We calculated the maximum gap near the Fermi level and defect formation energy of 12 point defects in crystals that contain arsenic with LDA, using GPAW 26.7.0, and collected the results in the table below.

| crystal | crystal structure | defect | max. gap near the Fermi level (eV) | defect formation energy (eV) |
|---|---|---|---|---|
| Al4Ga2As3P3 | Pm | Al vacancy (site 2 of 4), cell of 23 atoms | 0.99 | 4.0 |
| GaAlAs2 | P-4m2 | As vacancy, cell of 63 atoms | 0.66 | 3.5 |
| AlGa4As5 | Cm | As vacancy (site 5 of 5), cell of 29 atoms | 0.46 | 3.5 |
| GaIn3As4 | P-43m | As vacancy, cell of 31 atoms | 0.43 | 2.6 |
| GaBSbAs | R3m | As vacancy, cell of 27 atoms | 0.49 | 2.5 |
| Ga2InAs3 | Imm2 | As vacancy (next to 2 Ga and 2 In), cell of 29 atoms | 0.43 | 2.5 |
| AlBAs2 | R3m | As-on-Al antisite, cell of 28 atoms | 0.25 | 2.1 |
| As2Se3 | – | As vacancy (3-fold site), sheet, cell of 29 atoms | 0.69 | 1.8 |
| InAs | zinc blende | As-on-In antisite, cell of 32 atoms | 0.28 | 1.3 |
| GaAs | wurtzite | Li interstitial, cell of 37 atoms | 0.47 | 0.1 |
| Ga5As4P | R3m | P-on-As antisite (site 4 of 4), cell of 30 atoms | 0.67 | -0.1 |
| Al2In2As3P | R3m | O interstitial, cell of 33 atoms | 0.67 | -2.1 |

We found no systematic connection between the maximum gap near the Fermi level and the defect formation energy here. The calculations placed the Al vacancy in Al4Ga2As3P3 at the top of the range in defect formation energy, with 4.0 eV, and the O interstitial in Al2In2As3P at the bottom, with -2.1 eV. Despite a similar maximum gap near the Fermi level, 0.66 eV for the As vacancy in GaAlAs2 and 0.67 eV for the O interstitial in Al2In2As3P, their defect formation energy differed markedly, at 3.5 eV and -2.1 eV.